This table gives the volume per atom and density of 13 crystals of space group P3m1. The values come from PBE+D3(BJ) calculations run in VASP 6.6.1.

```
crystal,volume per atom (Å³),density (g/cm³)
Pt2Mo2Te3Se5,21.5,8.77
InAgIBr,40.4,4.42
Zn8Se3S5,20.6,4.63
ScTaTe2Se2,24.9,7.09
PtSnSeS3,21.2,6.40
GaHgSeS,26.5,5.96
W3MoSe5S3,18.9,8.34
Cu2AsBr,20.2,5.79
TaBrN,17.1,8.88
Bi3As3Te4Se2,27.9,7.54
TaWTe3Se,23.8,9.60
Nb4Se3S5,19.6,5.42
TaMo2Se3S3,18.8,6.94
```

The density ranges from 4.42 g/cm³ for InAgIBr to 9.60 g/cm³ for TaWTe3Se. No clear link between the volume per atom and the density appears in these data. Density equals mean atomic mass over volume per atom. In units of u and Å³, this quotient times 1.6605 is the density in g/cm³.